Crystals that contain fluorine, density, minimum optical phonon frequency, volume per atom and maximum zone-centre phonon frequency without LO shift from calculation

Calculations with PET-MAD-S 1.6 in UPET give the density, minimum optical phonon frequency, volume per atom and maximum zone-centre phonon frequency without LO shift of the 10 crystals that contain fluorine shown in the table.

```
crystal,structure,density (g/cm³),min. optical phonon at Γ (cm⁻¹),volume per atom (Å³),"max. phonon at Γ, no LO shift (cm⁻¹)"
NaSnBr2F,P4/mmm,3.478,-99,30.6,154
Cs2AuPdF6,Fm-3m,6.426,63,17.7,428
Ga4N3F3,C2,5.842,138,10.7,779
HfNF,P-1,8.661,109,13.5,891
La4N3F3,P2/m,6.214,-70,17.5,555
KNa2BiF6,Fm-3m,3.269,-147,20.7,494
Na3ScBr4F2,I4/mmm,2.256,-56,34.7,544
RbF,P6_3/mmc,3.201,64,27.1,187
YH2F,P4/mmm,2.324,-29,19.6,1383
BaTiF6,P2/m,4.076,-440,15.2,544
```

Ga4N3F3 has the smallest volume per atom (10.7 Å³), and Na3ScBr4F2 the largest (34.7 Å³). The volume per atom broadly runs against the density: crystals whose density is higher mostly have a smaller volume per atom. NaSnBr2F departs from this: its density is higher than that of YH2F (3.478 g/cm³ against 2.324 g/cm³), yet its volume per atom is larger (30.6 Å³ against 19.6 Å³). In NaSnBr2F the mean atomic mass is 64 u, against 27 u in YH2F. This difference makes NaSnBr2F denser than YH2F, even though its volume per atom is larger. Averaged over the 3 crystals that contain sodium, the volume per atom is 28.7 Å³, compared with 17.3 Å³ for the rest. In the table, negative phonon frequencies denote imaginary frequencies, which indicate that the structure is not stable in this form. Such calculations leave open whether every one of these crystals can be made, and some are known only on paper.